The following table gives calculated Debye temperature, elastic constant C12 and Poisson's ratio for 7 crystals of space group F-43m. The calculations used PET-OMAD-S as implemented in UPET 0.3.1.

```json
[
  {"crystal": "Na2AgSn", "elastic Debye temperature (K)": 209, "C12 (GPa)": 31.0, "Poisson's ratio": 0.3078},
  {"crystal": "LiGaInPt", "elastic Debye temperature (K)": 181, "C12 (GPa)": 99.6, "Poisson's ratio": 0.4150},
  {"crystal": "MgIn4CdSe8", "elastic Debye temperature (K)": 158, "C12 (GPa)": 50.8, "Poisson's ratio": 0.4099},
  {"crystal": "TiSi5N8", "elastic Debye temperature (K)": 986, "C12 (GPa)": 205.7, "Poisson's ratio": 0.2632},
  {"crystal": "Hf5GeN8", "elastic Debye temperature (K)": 446, "C12 (GPa)": 160.7, "Poisson's ratio": 0.3042},
  {"crystal": "MgIn4CdTe8", "elastic Debye temperature (K)": 148, "C12 (GPa)": 38.7, "Poisson's ratio": 0.3732},
  {"crystal": "MgIn4CdS8", "elastic Debye temperature (K)": 264, "C12 (GPa)": 59.9, "Poisson's ratio": 0.3534}
]
```

Of all entries, the highest elastic constant C12 belongs to TiSi5N8 (205.7 GPa) and the lowest elastic constant C12 to Na2AgSn (31.0 GPa). Where the Debye temperature is higher, the elastic constant C12 is usually higher too. Na2AgSn has a higher Debye temperature than MgIn4CdSe8 (209 K against 158 K), yet its elastic constant C12 is lower, at 31.0 GPa against 50.8 GPa. Along the series MgIn4CdS8 59.9 GPa, MgIn4CdSe8 50.8 GPa, MgIn4CdTe8 38.7 GPa, in which a single element descends one group, each step gives a lower value of the elastic constant C12.